# Crystals that contain silicon: formation energy, mean nearest-neighbour distance and density

The formation energy, mean nearest-neighbour distance and density of 6 crystals that contain silicon follow. They were calculated with the unnamed code, using PBEsol. The mass column needs no calculation. The formula fixes it.

| crystal | structure | formation energy (eV/atom) | mean nearest-neighbour distance (Å) | mean atomic mass (u) | density (g/cm³) |
|---|---|---|---|---|---|
| ZrTiSi2 | Pmn2_1 | −0.92 | 2.5242 | 49 | 5.10 |
| EuSi3 | Cu3Au type | −0.29 | 2.8950 | 59 | 5.70 |
| Ni2SiGe | Pmc2_1 | −0.46 | 2.2898 | 55 | 7.27 |
| VW3Si6Ge2 | C2/m | −0.36 | 2.5862 | 76 | 9.35 |
| W2MoSi4Ge2 | Cm | −0.36 | 2.6033 | 80 | 9.62 |
| Pt2SiGe | Pm | −0.62 | 2.4486 | 123 | 13.11 |

The mean nearest-neighbour distance is largest for EuSi3, 2.8950 Å, and smallest for Ni2SiGe, 2.2898 Å. As a rule, the mean nearest-neighbour distance is larger where the formation energy is higher. The rule is not strict. An exception: Ni2SiGe has a higher formation energy than ZrTiSi2 (−0.46 eV/atom against −0.92 eV/atom). Its mean nearest-neighbour distance is smaller all the same (2.2898 Å against 2.5242 Å).